**Calculated shear modulus and elastic constant C44 of crystals that contain gadolinium**

Collected here are the shear modulus and elastic constant C44 of 12 crystals that contain gadolinium. None of the values is taken from experiment, since each was obtained in a PET-OMat-S calculation with UPET.

\begin{tabular}{lrr}
\hline
crystal & shear modulus (GPa) & C44 (GPa) \\
\hline
GdHgPb (P6\_3/mmc) & 10 & 26.2 \\
GdYBi2 (R-3m) & 26 & 37.9 \\
GdMg2Pt9 (R-3m) & 26 & 8.8 \\
GdYSb2 (R-3m) & 30 & 44.5 \\
Gd2AlCo2As (P4mm) & 33 & 32.9 \\
Gd2O3 (P-4m2) & 43 & 27.5 \\
GdYN2 (P-6m2) & 44 & 82.3 \\
GdYAs2 (R-3m) & 44 & 58.2 \\
GdMgIr4 (F-43m) & 45 & 78.9 \\
GdYP2 (R-3m) & 51 & 65.5 \\
KGdMo2O6 (P4/mmm) & 51 & 52.0 \\
GdYN2 (P4/mmm) & 110 & 109.8 \\
\hline
\end{tabular}

The elastic constant C44 of GdYN2 (P4/mmm), 109.8 GPa, is the highest in the set, whereas that of GdMg2Pt9, 8.8 GPa, is the lowest. The shear modulus and the elastic constant C44 broadly rise together: crystals whose shear modulus is higher usually also have a higher elastic constant C44. An exception to the trend appears when KGdMo2O6 is compared with GdYN2 (P-6m2). The shear modulus of KGdMo2O6, 51 GPa, is higher than that of GdYN2 (P-6m2), 44 GPa, and still its elastic constant C44 is lower, 52.0 GPa against 82.3 GPa. For the 6 crystals that contain yttrium, the mean elastic constant C44 is 66.4 GPa, and for all other crystals in the table it is 37.7 GPa. In GdYP2 65.5 GPa, GdYAs2 58.2 GPa, GdYSb2 44.5 GPa, GdYBi2 37.9 GPa, where only one element changes from one member of its group to the next, the elastic constant C44 becomes smaller step by step.